Results for crystals that contain phosphorus: mean nearest-neighbour distance and density

For this sheet I ran PET-MAD-S 1.6+D3(BJ) calculations in UPET 0.3.1 on 9 crystals that contain phosphorus. The table gives the resulting mean nearest-neighbour distance and density. I obtained the mean atomic mass from the formula of each crystal, not from the calculations.

| crystal | structure | mean nearest-neighbour distance (Å) | density (g/cm³) | mean atomic mass (u) |
|---|---|---|---|---|
| Cu3PS4 | Pmn2_1 | 2.1488 | 4.312 | 43.73 |
| SiP2 | Pbam | 2.2471 | 2.477 | 30.01 |
| ScAgP2S6 | P-31c | 2.1582 | 3.212 | 40.71 |
| AlB7P2N6 | Cm | 1.5256 | 2.370 | 15.54 |
| Ga4P3N | P-43m | 2.1530 | 4.579 | 48.23 |
| K2AuP | Cmcm | 2.8369 | 4.731 | 76.53 |
| AlGa3As3P | R3m | 2.4050 | 4.678 | 61.49 |
| GaIn5Sb4P2 | Cm | 2.6125 | 5.471 | 99.40 |
| ZnSiP2 | I-42d | 2.2722 | 3.463 | 38.85 |

In most cases, the crystal with the higher density also has the higher mean atomic mass. Not every pair follows this. For ZnSiP2 the density is 3.463 g/cm³ and for ScAgP2S6 it is 3.212 g/cm³, so ZnSiP2 has the higher density, yet the mean atomic mass of ZnSiP2, 38.85 u, is lower than that of ScAgP2S6, 40.71 u. I find ScAgP2S6 less dense than ZnSiP2 despite its heavier atoms. This follows from the room each atom occupies, 21.051 Å³ in ScAgP2S6 against 18.632 Å³ in ZnSiP2. In this table GaIn5Sb4P2 has the highest density, 5.471 g/cm³, and AlB7P2N6 the lowest, 2.370 g/cm³. Split into two groups, the table gives a mean density of 4.909 g/cm³ for the 3 crystals that contain gallium and 3.428 g/cm³ for all others.